Here we compare 7 crystals of space group R-3c. For each one the table gives the shear modulus and maximum zone-centre phonon frequency without LO shift. The values come from PET-MAD-S 1.6 calculations in UPET.

```
crystal  shear modulus (GPa)  max. phonon at Γ, no LO shift (cm⁻¹)
MgSiO3                 62.28                                  1078
ScBSe3                 32.38                                   718
WSbAs3                 30.26                                   274
VAl5                   70.76                                   404
ScBS3                  36.49                                   816
Sc2O3                  86.77                                   646
In2O3                  69.69                                   611
```

In this table the shear modulus and the maximum zone-centre phonon frequency without LO shift show no clear relation. WSbAs3 shows the lowest maximum zone-centre phonon frequency without LO shift, 274 cm⁻¹. MgSiO3 shows the highest, 1078 cm⁻¹. The 3 crystals that contain oxygen have a mean maximum zone-centre phonon frequency without LO shift of 778 cm⁻¹. The others have a mean of 553 cm⁻¹.